We calculated density and lattice parameter a for 9 crystals of space group P6/mmm that contain mercury with r2SCAN. VASP was used for all runs. The results are listed below.

```
crystal,density (g/cm³),a (Å)
LiHgC12,3.474,4.281
CaIn10Hg,6.686,6.020
SrHg2,9.366,5.021
CaHg2,9.560,4.943
LaHg2,11.238,5.027
YHg2,11.301,4.870
PrHg2,11.597,5.005
Ag2Hg,12.091,4.793
Hg,12.145,5.446
```

The lattice parameter a ranges from 4.281 Å for LiHgC12 to 6.020 Å for CaIn10Hg. In this table the lattice parameter a and the density show no clear relation.